## Table of volume per atom and density for crystals of three elements

The following table gives calculated values for 7 crystals of three elements: the volume per atom and density, obtained with PBEsol in the unnamed plane-wave code. Unlike the other columns, the mean atomic mass comes from the formula alone and was not calculated.

\begin{tabular}{lrrr}
\hline
crystal & volume per atom (Å³) & density (g/cm³) & mean atomic mass (u) \\
\hline
Ag2AuBr3 (P-3m1) & 22.8 & 7.9 & 108.74 \\
Cs2ICl (P4/mmm) & 49.5 & 3.6 & 107.04 \\
RbPbBr3 (Pnma) & 34.7 & 5.1 & 106.48 \\
Ta3AlNi8 (R3m) & 12.3 & 11.7 & 86.61 \\
ZrTiSe4 (P-4m2) & 21.9 & 5.7 & 75.83 \\
Sr2Ir3O8 (R-3m) & 13.9 & 8.1 & 67.68 \\
Ti3VO8 (P6\_3mc) & 10.9 & 4.1 & 26.88 \\
\hline
\end{tabular}

No crystal in the table has a volume per atom above that of Cs2ICl, which is 49.5 Å³, and none has one below that of Ti3VO8, which is 10.9 Å³. The volume per atom mostly follows the mean atomic mass: crystals with a higher mean atomic mass generally show a larger volume per atom. The trend does not hold for Ag2AuBr3 and Cs2ICl. Although Ag2AuBr3 has the higher mean atomic mass, 108.74 u compared with 107.04 u, its volume per atom of 22.8 Å³ is smaller than that of Cs2ICl, 49.5 Å³. Ag2AuBr3 and Cs2ICl have nearly the same mean atomic mass (108.74 u and 107.04 u), but clearly different values of volume per atom: 22.8 Å³ and 49.5 Å³.